Crystals of space group I4_1/amd and their c-axis Drude plasma energy and mean nearest-neighbour distance

The table below lists the c-axis Drude plasma energy and mean nearest-neighbour distance of 16 crystals of space group I4_1/amd, calculated with r2SCAN in the unnamed plane-wave code. You can get the mean atomic mass from the formula alone, without any calculation of the crystal.

| crystal | c-axis Drude plasma energy (eV) | mean nearest-neighbour distance (Å) | mean atomic mass (u) |
|---|---|---|---|
| Si | 10.9 | 2.50 | 28 |
| LaGa2 | 3.8 | 2.77 | 93 |
| AlPt | 4.7 | 2.61 | 111 |
| AgPt | 4.4 | 2.81 | 151 |
| SrSi2 | 2.8 | 2.61 | 48 |
| Sc2N | 2.8 | 2.23 | 35 |
| CaSi2 | 3.1 | 2.56 | 32 |
| LaGe2 | 4.9 | 2.79 | 95 |
| MoB2 | 5.4 | 1.98 | 39 |
| Al | 13.2 | 2.71 | 27 |
| PtRh | 7.1 | 2.74 | 149 |
| Sc2O | 3.1 | 2.19 | 35 |
| AlAg | 7.6 | 2.83 | 67 |
| TiAl | 3.1 | 2.72 | 37 |
| TaB2 | 8.5 | 1.99 | 68 |
| NbB2 | 8.0 | 2.00 | 38 |

For Al the mean nearest-neighbour distance is 2.71 Å and the c-axis Drude plasma energy 13.2 eV. For PtRh these are 2.74 Å and 7.1 eV: nearly the same mean nearest-neighbour distance, clearly different c-axis Drude plasma energy. Knowing the mean nearest-neighbour distance of a crystal here tells you little about its c-axis Drude plasma energy.